Collected below are 8 point defects in crystals that contain silicon and their maximum shift of a host atom, outward shift of the neighbours and defect formation energy, each value the result of a PBE calculation in GPAW 26.7.0.

| crystal | crystal structure | defect | max. shift of a host atom (Å) | mean outward shift of neighbours (Å) | defect formation energy (eV) |
|---|---|---|---|---|---|
| SiGe4 | R-3m | Si-on-Ge antisite (site 4 of 4), cell of 30 atoms | 0.0 | −0.044 | 0.048 |
| Si4Ge3C | P-43m | C-on-Si antisite, cell of 32 atoms | 0.4 | −0.361 | 2.431 |
| W2MoSi6 | C222 | Si-on-Mo antisite, cell of 36 atoms | 0.0 | −0.011 | 4.645 |
| SiC | P6_3mc | Si vacancy (site 1 of 3), cell of 47 atoms | 0.3 | 0.261 | 6.267 |
| Si2GeN4 | Pm | Ge vacancy (site 2 of 2), cell of 27 atoms | 0.1 | 0.039 | 8.717 |
| W2MoSi5Ge | Cm | Si-on-W antisite (next to 1 Ge and 9 Si), cell of 27 atoms | 0.2 | 0.035 | 4.283 |
| ZrTiSi4 | Amm2 | Ti-on-Zr antisite, cell of 30 atoms | 0.1 | −0.047 | 0.481 |
| Si2SnC3 | Imm2 | C-on-Si antisite, cell of 30 atoms | 0.2 | −0.233 | 3.896 |

The Ge vacancy in Si2GeN4 tops the list for defect formation energy with 8.717 eV, while the Si-on-Ge antisite in SiGe4 comes last with 0.048 eV. By and large, the larger the outward shift of the neighbours, the higher the defect formation energy. The Si-on-Ge antisite in SiGe4 and the C-on-Si antisite in Si4Ge3C go against this tendency. The Si-on-Ge antisite in SiGe4 has the larger outward shift of the neighbours (−0.044 Å against −0.361 Å), yet its defect formation energy is lower than that of the C-on-Si antisite in Si4Ge3C: 0.048 eV compared with 2.431 eV.

Only neutral defects are considered, and the energies count atoms as exchanged with the pure elements.